Computed band gaps for a set of crystals of space group I4_1/amd

For 9 crystals of space group I4_1/amd, the table gives the band gaps as calculated with LAK. The calculations were run in VASP. The calculations start from structures that were relaxed earlier with PBEsol. The mean atomic mass follows from the formula of each crystal, so it is known before any calculation is run.

| crystal | band gap (eV) | mean atomic mass (u) |
|---|---|---|
| Hf2VRh | 0.00 | 127.7 |
| Sn | 0.00 | 118.7 |
| SnSiO4 | 3.41 | 35.1 |
| YInN2 | 2.05 | 57.9 |
| EuVSe4 | 0.00 | 86.5 |
| HfSiO4 | 6.26 | 45.1 |
| RuO2 | 0.00 | 44.4 |
| ZrSiO4 | 5.41 | 30.6 |
| BiVO4 | 3.03 | 54.0 |

The mean atomic mass mostly runs against the band gap, so that a larger band gap tends to come with a lower mean atomic mass. One exception is YInN2 compared with RuO2: its band gap is larger, 2.05 eV against 0.00 eV, but its mean atomic mass of 57.9 u is higher than the 44.4 u of RuO2. Among the crystals, 3 contain silicon. Their mean band gap is 5.03 eV, compared with 0.85 eV for the remaining ones.